### Table of maximum zone-centre phonon frequency without LO shift, Young's modulus and bulk modulus for crystals that contain cadmium

Calculations with PET-OMat-S in UPET 0.3.1 were carried out for 18 crystals that contain cadmium, and the resulting maximum zone-centre phonon frequency without LO shift, Young's modulus and bulk modulus are tabulated below.

| crystal | structure | max. phonon at Γ, no LO shift (cm⁻¹) | Young's modulus (GPa) | bulk modulus (GPa) |
|---|---|---|---|---|
| HgCdTe2 | R3m | 130.56 | 36 | 33 |
| Cd5HgTe4Se2 | P3m1 | 175.78 | 36 | 37 |
| Mg2Cd2Te3Se | Pmmm | 202.43 | 68 | 49 |
| MgCd3Hg3Te7 | R3m | 245.87 | 35 | 33 |
| TaGaCd2As4 | Pmm2 | 247.04 | 38 | 52 |
| CsCd4P3 | P4/mmm | 247.52 | 37 | 27 |
| Cd3Hg3TeS5 | P3m1 | 270.87 | 42 | 47 |
| Mg2Cd2Te3S | Pmm2 | 313.65 | 37 | 37 |
| In4CdP4S | R3m | 317.68 | 72 | 57 |
| Mg2Cd2TeSeS2 | Amm2 | 329.51 | 42 | 45 |
| Mg3Zn3Cd2S8 | Cmm2 | 370.21 | 61 | 59 |
| Ga2CdS4 | spinel | 371.27 | 69 | 70 |
| Mg6Cd2Se3S5 | P3m1 | 377.92 | 47 | 50 |
| LiCdAgSiSe4 | I-4 | 402.90 | 43 | 39 |
| CdCo2O3 | I-4m2 | 480.27 | 73 | 115 |
| Mg4CdO5 | Cm | 570.17 | 113 | 108 |
| Cd2Co3Ni3N2 | P4mm | 581.08 | 198 | 183 |
| LiCdAsO4 | I-4 | 762.18 | 44 | 49 |

Among the crystals listed, the maximum zone-centre phonon frequency without LO shift is highest for LiCdAsO4 at 762.18 cm⁻¹ and lowest for HgCdTe2 at 130.56 cm⁻¹. Where the maximum zone-centre phonon frequency without LO shift is higher, the Young's modulus is usually higher too. This does not hold for Mg2Cd2TeSeS2 and Mg2Cd2Te3Se. The maximum zone-centre phonon frequency without LO shift of Mg2Cd2TeSeS2 is higher, 329.51 cm⁻¹ against 202.43 cm⁻¹, while its Young's modulus is lower, 42 GPa against 68 GPa. Despite almost equal values of maximum zone-centre phonon frequency without LO shift, 570.17 cm⁻¹ for Mg4CdO5 and 581.08 cm⁻¹ for Cd2Co3Ni3N2, the Young's modulus is 113 GPa for the one and 198 GPa for the other. A mean maximum zone-centre phonon frequency without LO shift of 604.21 cm⁻¹ is found for the 3 crystals that contain oxygen, compared with 305.62 cm⁻¹ for the rest.